## Crystals of two elements: effective hole mass, effective electron mass and formation energy

We calculate the effective hole mass, effective electron mass and formation energy of 7 crystals of two elements with rev-vdW-DF2, using VASP 6.6.1, and collect the results in the table below.

<table>
<tr><th>crystal</th><th>hole mass (mₑ)</th><th>electron mass (mₑ)</th><th>formation energy (eV/atom)</th></tr>
<tr><td>GeSe (Cmcm)</td><td>0.112</td><td>0.239</td><td>-0.224</td></tr>
<tr><td>GeS (Cmcm)</td><td>0.133</td><td>0.268</td><td>-0.358</td></tr>
<tr><td>BN (R3m)</td><td>0.925</td><td>0.505</td><td>-1.368</td></tr>
<tr><td>RuS2 (Pa-3)</td><td>0.957</td><td>0.348</td><td>-0.740</td></tr>
<tr><td>MoSe2 (P6_3/mmc)</td><td>0.978</td><td>0.557</td><td>-0.682</td></tr>
<tr><td>GeO (Cmce)</td><td>1.167</td><td>0.387</td><td>-1.163</td></tr>
<tr><td>MgO (P4/mmm)</td><td>2.647</td><td>0.396</td><td>-2.486</td></tr>
</table>

Most crystals that have a larger effective hole mass show a lower formation energy. Compare MoSe2 with BN: MoSe2 has the larger effective hole mass, 0.978 mₑ against 0.925 mₑ, while its formation energy of -0.682 eV/atom is higher than the -1.368 eV/atom of BN. For the 3 crystals that contain germanium, the mean formation energy is -0.582 eV/atom. For all others it is -1.319 eV/atom. The formation energy ranges from -2.486 eV/atom for MgO to -0.224 eV/atom for GeSe.